This table lists the volume per atom, maximum zone-centre phonon frequency without LO shift and minimum direct gap of 10 crystals of three elements, calculated with PBE in GPAW 26.7.0. Unlike the other columns, the mean atomic mass is obtained from the formula alone.

| crystal | structure | volume per atom (Å³) | max. phonon at Γ, no LO shift (cm⁻¹) | mean atomic mass (u) | minimum direct gap (eV) |
|---|---|---|---|---|---|
| Zn3Te2Se | P6_3mc | 27.40 | 220.09 | 88.39 | 0.56 |
| Cs2ClF | R-3m | 35.65 | 164.75 | 80.07 | 4.94 |
| Al4SbAs3 | Pmm2 | 25.09 | 363.41 | 56.81 | 0.91 |
| B2SbAs | P3m1 | 16.07 | 650.66 | 54.58 | 1.01 |
| NaLiSe2 | P6_3/mmc | 23.30 | 261.07 | 46.97 | 0.20 |
| Zr3GeO8 | Cmmm | 12.16 | 758.04 | 39.52 | 2.27 |
| RbClO4 | F-43m | 19.95 | 1046.59 | 30.82 | 5.19 |
| Al3PN2 | Cmc2_1 | 13.31 | 656.19 | 23.32 | 2.61 |
| LiBS2 | R3m | 15.40 | 928.43 | 20.47 | 1.10 |
| MgCO3 | R-3c | 9.64 | 1413.42 | 16.86 | 5.67 |

Values of the maximum zone-centre phonon frequency without LO shift lie between 164.75 cm⁻¹, for Cs2ClF, and 1413.42 cm⁻¹, for MgCO3. Across the table, the mean atomic mass mostly falls as the maximum zone-centre phonon frequency without LO shift rises, though not in every case.

The tendency does not hold for Zn3Te2Se and Cs2ClF. Although the maximum zone-centre phonon frequency without LO shift of Zn3Te2Se is higher (220.09 cm⁻¹ compared with 164.75 cm⁻¹), its mean atomic mass, 88.39 u, is higher than that of Cs2ClF, 80.07 u. Separating the 3 crystals that contain oxygen from the others gives mean values of the maximum zone-centre phonon frequency without LO shift of 1072.68 cm⁻¹ and 463.51 cm⁻¹, respectively.